**Density, mean nearest-neighbour distance and lattice parameter b for a set of crystals of space group F222 that contain silicon**

For 11 crystals of space group F222 that contain silicon, the table gives the density, mean nearest-neighbour distance and lattice parameter b. The calculations used PET-OMAD-S as implemented in UPET. The mean atomic mass needs no calculation. It follows from the formula.

```
crystal     density (g/cm³)  mean nearest-neighbour distance (Å)  mean atomic mass (u)  b (Å)
TiVSi4                  4.5                                2.486                 35.19   8.05
TiSiGe                  5.6                                2.571                 49.53   8.36
ScNbSi4                 4.6                                2.580                 41.70   8.37
ZrTiSi2Ge2              5.9                                2.637                 56.75   8.56
ZrHfSi4                 6.6                                2.646                 63.68   8.53
ZrTiSi4                 4.6                                2.596                 41.91   8.39
TiNbSi4                 5.0                                2.536                 42.19   8.26
TiTaSi4                 6.7                                2.531                 56.86   8.25
HfNbSi4                 7.0                                2.588                 63.96   8.40
TiWSi4                  7.0                                2.505                 57.34   8.15
HfTiSi2Ge2              7.6                                2.628                 71.30   8.53
```

The lattice parameter b ranges from 8.05 Å for TiVSi4 to 8.56 Å for ZrTiSi2Ge2. In general, a larger lattice parameter b goes with a larger mean nearest-neighbour distance, with some exceptions.

ZrTiSi2Ge2 and ZrHfSi4 go against this tendency. The lattice parameter b of ZrTiSi2Ge2 is larger (8.56 Å against 8.53 Å), yet its mean nearest-neighbour distance is smaller (2.637 Å against 2.646 Å). The mean lattice parameter b is 8.49 Å over the 3 crystals that contain zirconium and 8.30 Å over the remaining ones. Down the group, the lattice parameter b does not change in one direction: TiVSi4 8.05 Å, TiNbSi4 8.26 Å, TiTaSi4 8.25 Å.